For 8 crystals that contain nitrogen, effective electron mass, minimum direct gap and effective hole mass were computed with VASP at the r2SCAN level and are collected below. Mean atomic mass is derived from composition, not from the calculations.

| crystal | structure | electron mass (mₑ) | minimum direct gap (eV) | mean atomic mass (u) | hole mass (mₑ) |
|---|---|---|---|---|---|
| TaN | I4_1md | 0.47 | 1.043 | 97.5 | 0.19 |
| ScAl2GaN4 | P4/mmm | 0.28 | 1.231 | 28.1 | 0.36 |
| YGa2N3 | C2/c | 0.19 | 2.128 | 45.1 | 0.48 |
| YSc2BN4 | Pmmm | 0.31 | 0.665 | 30.7 | 0.52 |
| Ca2TaN3 | C2/m | 0.36 | 1.742 | 50.5 | 0.54 |
| Sc4Ga3N7 | C2/m | 0.47 | 1.382 | 34.8 | 0.54 |
| HfZnN2 | R-3m | 0.56 | 3.064 | 68.0 | 0.59 |
| Na3V6N11 | P4bm | 1.57 | 1.398 | 26.4 | 1.66 |

The data show a tendency for effective electron mass to be larger where effective hole mass is larger. This does not hold for YSc2BN4 and TaN: YSc2BN4 has the larger effective hole mass (0.52 mₑ against 0.19 mₑ), but its effective electron mass is smaller (0.31 mₑ against 0.47 mₑ). With 1.57 mₑ, the effective electron mass of Na3V6N11 is the largest in the set. At the other end, YGa2N3 has 0.19 mₑ.